Results for crystals of three elements: maximum zone-centre phonon frequency without LO shift and mean nearest-neighbour distance

This table summarises the maximum zone-centre phonon frequency without LO shift and mean nearest-neighbour distance of 12 crystals of three elements. Each value comes from an EAM calculation run in LAMMPS.

```
crystal,"max. phonon at Γ, no LO shift (cm⁻¹)",mean nearest-neighbour distance (Å)
Ti2TaCo6 (C222),315.4,2.55
CoNiPd (I4mm),255.3,2.53
Al2CoNi (P2_1),416.3,2.38
CoNiPt2 (R-3m),253.1,2.60
Fe3Co2Ni7 (Pmmm),311.0,2.50
Ni2PdPt (Pmmm),254.6,2.59
Ti3Ta2Cu5 (P3m1),268.9,2.69
CoNi2Cu2 (R-3m),298.2,2.50
CuAgPt (P3m1),207.0,2.66
Fe7Ni3Pt4 (Pm),271.5,2.51
Fe3CoNi8 (Pmmm),311.0,2.50
Co10NiAg (P3m1),316.7,2.50
```

As a rule, though not in every case, the maximum zone-centre phonon frequency without LO shift is lower where the mean nearest-neighbour distance is larger. For Ti2TaCo6 and CoNi2Cu2 the pattern is reversed: Ti2TaCo6 has the larger mean nearest-neighbour distance (2.55 Å vs 2.50 Å) but the higher maximum zone-centre phonon frequency without LO shift (315.4 cm⁻¹ vs 298.2 cm⁻¹). The comparison of Ti3Ta2Cu5 with CoNiPt2 also runs counter to the trend. With 2.69 Å, Ti3Ta2Cu5 has the larger mean nearest-neighbour distance (the value for CoNiPt2 is 2.60 Å), but its maximum zone-centre phonon frequency without LO shift of 268.9 cm⁻¹ is higher than the 253.1 cm⁻¹ obtained for CoNiPt2.